Data set: band gap, mean nearest-neighbour distance and interlayer binding energy of sheets that contain antimony

The table below collects the band gap, mean nearest-neighbour distance and interlayer binding energy for 6 sheets that contain antimony. Every value comes from a PBE+D3(BJ) calculation carried out in GPAW.

| crystal | form | band gap (eV) | mean nearest-neighbour distance (Å) | binding energy of the two layers (J/m²) |
|---|---|---|---|---|
| NbSbC2 | turned 180°, Sb over Sb | 0.2 | 2.09 | 0.490 |
| BiSbTe3 | parallel, Te over a deeper Te | 0.4 | 3.05 | 0.459 |
| ScSbTe2Se | turned 180°, Te over Se | 0.0 | 2.87 | 0.434 |
| BiSbTe2Se | turned 180°, Te over Sb | 0.5 | 3.01 | 0.416 |
| SbAsTeSe2 | turned 180°, Se over As | 0.5 | 2.77 | 0.407 |
| BiSbSe3 | turned 180°, Se over Se | 0.5 | 2.86 | 0.220 |

- The 3 crystals that contain bismuth have a mean band gap of 0.5 eV, compared with 0.2 eV for the rest.
- Looking at the interlayer binding energy and the band gap side by side, one tends to fall as the other rises: a higher interlayer binding energy mostly comes with a smaller band gap.
- Set against ScSbTe2Se, NbSbC2 breaks the pattern: with 0.490 J/m² its interlayer binding energy is higher than the 0.434 J/m² of ScSbTe2Se, but with 0.2 eV its band gap is larger than the 0.0 eV of ScSbTe2Se.